The table lists the gap between filled and empty levels and defect formation energy of 6 point defects in crystals that contain magnesium, calculated with PBE in GPAW.

\begin{tabular}{lrrrr}
\hline
crystal & crystal structure & defect & gap between filled and empty levels (eV) & defect formation energy (eV) \\
\hline
Mg2ZnAsP & P3m1 & P vacancy, cell of 29 atoms & 0.000 & 2.75 \\
Mg2SiGeO6 & Cm & O interstitial, cell of 31 atoms & 3.303 & 1.17 \\
Mg3PN & Pnma & P-on-N antisite, cell of 40 atoms & 1.341 & 2.49 \\
RbMgF3 & cubic perovskite & Rb vacancy, cell of 34 atoms & 0.000 & 6.28 \\
Mg2SeS & R-3m & Se-on-S antisite, cell of 28 atoms & 1.958 & 0.42 \\
MgZnO2 & Cm & Cu interstitial, cell of 33 atoms & 0.000 & 3.70 \\
\hline
\end{tabular}

The gap between filled and empty levels broadly decreases as the defect formation energy increases across the table. One departure from this trend concerns the O interstitial in Mg2SiGeO6 and the Se-on-S antisite in Mg2SeS. Although the defect formation energy of the O interstitial in Mg2SiGeO6 is higher (1.17 eV versus 0.42 eV), its gap between filled and empty levels is larger (3.303 eV versus 1.958 eV). Energies are for neutral defects, with the pure elements as the source and sink of exchanged atoms.